# Crystals that contain gold and their bulk modulus, elastic constant C11 and density

For 6 crystals that contain gold I have computed the bulk modulus, elastic constant C11 and density with SevenNet-l3i5, using SevenNet 0.13.0. The results are collected in the table below.

```
crystal,structure,bulk modulus (GPa),C11 (GPa),density (g/cm³)
Ce2AuO4,I4/mmm,150.29,327,8.7
InCoAu,P6_3/mmc,128.57,153,12.4
Zr4Ti4Ag3Au,I4mm,113.62,162,7.7
Cu5AuSn6,P-3m1,74.01,91,8.5
Ga2Au,antifluorite,69.10,76,9.3
Li4Mg2GaAu,R3m,38.66,63,4.1
```

- The highest elastic constant C11 in the table belongs to Ce2AuO4 and the lowest to Li4Mg2GaAu.
- Looking down the table, I see that the crystals with a higher bulk modulus mostly show a higher elastic constant C11 too.
- I note an exception in InCoAu and Zr4Ti4Ag3Au. Although InCoAu has a higher bulk modulus (128.57 GPa) than Zr4Ti4Ag3Au (113.62 GPa), its elastic constant C11 of 153 GPa is lower than the 162 GPa found for Zr4Ti4Ag3Au.